Below are density of states near the Fermi level and volume per atom of 11 crystals of space group Pmm2 that contain phosphorus. All values were calculated with PBE in VASP 6.6.1.

| crystal | DOS within 0.2 eV of the Fermi level (states/eV per atom) | volume per atom (Å³) |
|---|---|---|
| TaReMo2P4 | 0.375 | 14.787 |
| TaW2MoP4 | 0.402 | 14.917 |
| Ta3VP4 | 0.193 | 15.370 |
| TaNbP2 | 0.188 | 15.967 |
| KYPt2P2 | 0.392 | 20.876 |
| MgCuPCl | 0.256 | 22.818 |
| ZnSiSbP | 0.157 | 23.551 |
| MgCuPBr | 0.297 | 24.257 |
| ZnGeSbP | 0.178 | 24.852 |
| ZnSnSbP | 0.091 | 27.701 |
| ZnPbSbP | 0.177 | 29.254 |

The volume per atom is largest for ZnPbSbP, at 29.254 Å³, and smallest for TaReMo2P4, at 14.787 Å³. A smaller volume per atom is mostly found in crystals whose density of states near the Fermi level is higher. An exception: MgCuPBr has a higher density of states near the Fermi level than TaNbP2 (0.297 states/eV per atom against 0.188 states/eV per atom), while its volume per atom is larger (24.257 Å³ against 15.967 Å³). KYPt2P2 and Ta3VP4 likewise go against the tendency. The density of states near the Fermi level of KYPt2P2 is higher (0.392 states/eV per atom against 0.193 states/eV per atom), and still its volume per atom is larger (20.876 Å³ against 15.370 Å³). 4 crystals here contain tantalum. Their volume per atom averages 15.260 Å³, against 24.758 Å³ for the others. ZnSiSbP 23.551 Å³, ZnGeSbP 24.852 Å³, ZnSnSbP 27.701 Å³, ZnPbSbP 29.254 Å³: only one element changes, down the group, and the volume per atom grows with each step.

Calculations of this kind leave open whether all these crystals can be made. Some exist only on paper.